Sheets that contain bismuth: ionisation energy and minimum direct gap

This entry covers 9 sheets that contain bismuth. Their ionisation energy and minimum direct gap were calculated with r2SCAN+D3(BJ), using VASP 6.6.1. The crystal structures had been relaxed with PBE+D3(BJ) before these calculations.

| crystal | form | ionisation energy (eV) | minimum direct gap (eV) |
|---|---|---|---|
| Bi2Te2Se | 3 layers | 5.1 | 0.54 |
| Bi2Te3 | 2 layers | 5.1 | 0.77 |
| Bi2Se3 | single layer | 6.2 | 1.57 |
| Bi4Se3S3 | single layer | 6.4 | 1.62 |
| InBiSe3 | single layer | 6.0 | 0.86 |
| BiSbI6 | 2 layers | 6.4 | 2.51 |
| Bi2S2O | 2 layers | 5.1 | 0.85 |
| LaBiS2O | single layer | 5.3 | 1.13 |
| Bi2S3 | turned 180°, S over S | 6.5 | 1.39 |

Where the ionisation energy is higher, the minimum direct gap is mostly larger too. Bi2S3 and Bi4Se3S3 do not fit the tendency. The ionisation energy is 6.5 eV for Bi2S3 and 6.4 eV for Bi4Se3S3. The minimum direct gap is 1.39 eV for Bi2S3 and 1.62 eV for Bi4Se3S3, so the minimum direct gap of Bi2S3 is smaller. The largest minimum direct gap here is 2.51 eV, for BiSbI6. The smallest is 0.54 eV, for Bi2Te2Se.